# Calculated minimum direct gap, effective hole mass and effective electron mass for single layers

For 6 single layers, the minimum direct gap, effective hole mass and effective electron mass given below were obtained from PBE calculations performed in GPAW. Before these calculations, all structures were relaxed with PBE+D3(BJ).

| crystal | minimum direct gap (eV) | hole mass (mₑ) | electron mass (mₑ) |
|---|---|---|---|
| Ga2SeS | 2.375 | 2.9 | 0.20 |
| Ga2TeSe | 1.269 | 0.2 | 0.16 |
| GeSn2Se6 | 0.841 | 0.3 | 0.31 |
| Sb4Te3Se3 | 0.973 | 0.6 | 0.11 |
| WS2 | 1.920 | 0.4 | 0.32 |
| Ga2InSe2S | 2.029 | 2.5 | 0.20 |

The table reveals no consistent connection between minimum direct gap and effective electron mass.